The table below lists the formation energy and density of 12 crystals of space group Cm, calculated with LDA in SIESTA.

| crystal | formation energy (eV/atom) | density (g/cm³) |
|---|---|---|
| Al4AsN3 | -1.20 | 3.65 |
| Si2Ge2Sn | 0.07 | 4.56 |
| Al2Ga2InN5 | -1.18 | 5.48 |
| Ga4BiSbAsP | -0.13 | 5.86 |
| Cd3Te2Se | -0.37 | 5.90 |
| In4SbPN2 | 0.04 | 6.14 |
| InB4Sb5 | 0.42 | 6.28 |
| CdGe2SnN4 | -0.15 | 6.75 |
| TaSbSe4 | -0.39 | 7.22 |
| InCuSn | 0.15 | 8.12 |
| W4TeSe4S3 | -0.65 | 9.04 |
| Ta5NbW6 | -0.08 | 17.95 |

Comparing the density with the formation energy, we find no clear pattern connecting the two for these crystals. For the 4 crystals that contain nitrogen, the mean formation energy is -0.62 eV/atom, and for all the others it is -0.12 eV/atom. The formation energy is highest for InB4Sb5, where it reaches 0.42 eV/atom, and lowest for Al4AsN3, where it comes to -1.20 eV/atom.